Shear modulus and transverse speed of sound computed for crystals of two elements

Using VASP at the r2SCAN+rVV10 level, we obtain the shear modulus and transverse speed of sound for 19 crystals of two elements. The table below summarizes them.

```
crystal,structure,shear modulus (GPa),transverse speed of sound (km/s)
Al2Cu,antifluorite,64,3.93
TiAs,rock salt,73,3.52
ScPt3,Cu3Au type,105,2.51
HfAg3,Cu3Au type,27,1.55
HfRh3,Cu3Au type,132,3.11
InAs,zinc blende,28,2.24
SiGe3,P-4m2,59,3.57
HgTe,zinc blende,13,1.31
MoB2,P6/mmm,168,4.75
ScGa3,Cu3Au type,46,2.69
Ru3W,Cu3Au type,187,3.61
NbRu3,Cu3Au type,140,3.50
ZrO2,fluorite,117,4.34
Si5Ge3,P-43m,64,4.24
ScPd3,Cu3Au type,69,2.66
YBi,rock salt,37,2.17
RuSb2,Pnnm,90,3.17
MgAg,CsCl type,34,2.34
SnC,zinc blende,93,3.70
```

For the transverse speed of sound, MoB2 marks the upper end of the table at 4.75 km/s, and HgTe marks the lower end at 1.31 km/s. A higher transverse speed of sound tends to go with a higher shear modulus in this table.

Si5Ge3 and HfRh3 depart from the trend. With a transverse speed of sound of 4.24 km/s, Si5Ge3 exceeds HfRh3 (3.11 km/s), yet the shear modulus of Si5Ge3, 64 GPa, is lower than that of HfRh3, 132 GPa. A comparison of SiGe3 with ScPt3 gives one more exception. The transverse speed of sound is higher for SiGe3 (3.57 km/s) than for ScPt3 (2.51 km/s), but the shear modulus is lower for SiGe3 (59 GPa) than for ScPt3 (105 GPa). A near match in transverse speed of sound between SiGe3 (3.57 km/s) and Ru3W (3.61 km/s) does not carry over to the shear modulus, which is 59 GPa for the one and 187 GPa for the other.